Films that contain selenium and their calculated band gap, ionisation energy and electron affinity

Listed here are 8 films that contain selenium together with their band gap, ionisation energy and electron affinity, which were computed with rSCAN using VASP. Each structure entered these calculations after a prior relaxation with PBEsol.

\begin{tabular}{lrrrrr}
\hline
crystal & crystal structure & film & band gap (eV) & ionisation energy (eV) & electron affinity (eV) \\
\hline
Ag2Se(100) & P2\_12\_12\_1 & 9.0 Å & 1.4 & 5.7 & 4.2 \\
HgPb3Te3Se(010) & Amm2 & 12.1 Å & 1.1 & 4.9 & 3.8 \\
Ge2SnTe2Se(11-20) & P3m1 & 8.4 Å & 0.8 & 4.8 & 4.1 \\
Ge4SnTe3Se2(010) & Cm & 4.1 Å & 0.8 & 4.8 & 4.0 \\
ZnHgSeS(11-20) & P3m1 & 6.1 Å & 1.9 & 6.1 & 4.3 \\
ZrSe2(100) & Pca2\_1 & 13.3 Å & 1.0 & 4.3 & 3.2 \\
ZnCd3Se4(010) & Cm & 10.5 Å & 1.9 & 6.1 & 4.2 \\
BiSbSe3(010) & Cc & 14.9 Å & 0.9 & 5.0 & 4.2 \\
\hline
\end{tabular}

The ionisation energy and the electron affinity tend to rise together: where the ionisation energy is higher, the electron affinity is mostly larger too. This is not without exceptions. HgPb3Te3Se(010), whose ionisation energy of 4.9 eV is higher than that of Ge2SnTe2Se(11-20) (4.8 eV), has an electron affinity of 3.8 eV, which is smaller than the 4.1 eV of Ge2SnTe2Se(11-20). Taken separately, the 3 crystals that contain tellurium average 4.8 eV in ionisation energy, and the rest average 5.4 eV.